Calculated Fermi velocity and volume per atom of crystals of space group Pmm2

Here are 10 crystals of space group Pmm2 with their Fermi velocity and volume per atom, all calculated with LDA in SIESTA 5.4.2.

```
crystal   mean Fermi velocity (×10⁵ m/s)  volume per atom (Å³)
AgPtMo2                             3.79                14.984
AlBSbN                              7.17                14.098
HfAlCoCu                            3.90                13.611
RhRu3                               5.28                13.169
CoRu3                               3.76                12.393
TiAlCoCu                            3.28                12.371
CoNiSiGe                            3.29                11.552
Ni3Pd                               1.79                11.252
TaSiC2                              3.73                11.237
NbMoC2                              3.69                10.624
```

I see a tendency for the volume per atom to be larger in crystals whose Fermi velocity is higher. Against this tendency, TaSiC2 has a higher Fermi velocity than TiAlCoCu (3.73 ×10⁵ m/s against 3.28 ×10⁵ m/s) and yet a smaller volume per atom (11.237 Å³ against 12.371 Å³). The volume per atom ranges from 10.624 Å³ for NbMoC2 up to 14.984 Å³ for AgPtMo2. AgPtMo2 has a volume per atom of 14.984 Å³ and TaSiC2 one of 11.237 Å³, although their Fermi velocity is almost the same (3.79 ×10⁵ m/s and 3.73 ×10⁵ m/s). LDA usually gives volumes slightly smaller than measured, and so densities slightly too high.